All values in the following table come from rev-vdW-DF2 calculations in VASP 6.6.1 and give the minimum direct gap and volume per atom of 13 crystals of two elements.

```
crystal	structure	minimum direct gap (eV)	volume per atom (Å³)
GeTe	R3m	0.72	27.581
B2Se3	R-3c	0.95	21.071
NiO2	CdI2 type	0.96	9.840
CdS	P3_221	1.02	21.735
ZrSe2	R-3m	1.03	26.000
VO4	C2/c	1.31	11.696
PbO	P6_3mc	1.36	19.746
Sb2O3	Cmcm	1.44	17.123
SiI4	P-43m	1.50	43.289
AgCl	Cmcm	1.86	20.041
GeI2	CdI2 type	1.93	35.642
PbBr2	Cmce	2.45	36.168
H2O	C222_1	5.35	8.569
```

In this table the volume per atom and the minimum direct gap show no clear relation to each other.